### Band gap, formation energy, volume per atom and density of crystals of space group C2

This table records the calculated band gap, formation energy, volume per atom and density for 11 crystals of space group C2. All calculations were done with PBEsol in Quantum ESPRESSO.

```
crystal        band gap (eV)  formation energy (eV/atom)  volume per atom (Å³)  density (g/cm³)
Ga2In4SbAs5              0.0                      −0.187                27.279            5.555
AlGa2SbAs2               0.5                      −0.260                24.624            4.923
Al2In5N7                 0.5                      −0.420                13.793            6.244
In3Cu5O4                 0.0                      −0.439                15.748            6.381
ZrTaSi2Ge2               0.0                      −0.523                15.872            8.258
HfTiSi2Ge2               0.0                      −0.549                15.610            7.584
ZrTi2TaSi6Ge2            0.0                      −0.588                14.912            6.325
HfSi3Ge2N8               1.9                      −0.821                10.905            5.657
V2FeCuO7                 0.0                      −1.854                11.684            4.306
V2ZnCdO7                 2.4                      −2.022                12.914            4.578
Si2CO6                   6.2                      −2.209                10.278            2.947
```

Of the crystals in the table, Ga2In4SbAs5 had the highest formation energy, at −0.187 eV/atom, and Si2CO6 the lowest formation energy, at −2.209 eV/atom. The volume per atom and the formation energy mostly rose together: crystals with a larger volume per atom generally showed a higher formation energy. The tendency did not hold for ZrTaSi2Ge2 and Al2In5N7. Although the volume per atom of ZrTaSi2Ge2 was larger (15.872 Å³, compared with 13.793 Å³), its formation energy came out lower (−0.523 eV/atom, compared with −0.420 eV/atom).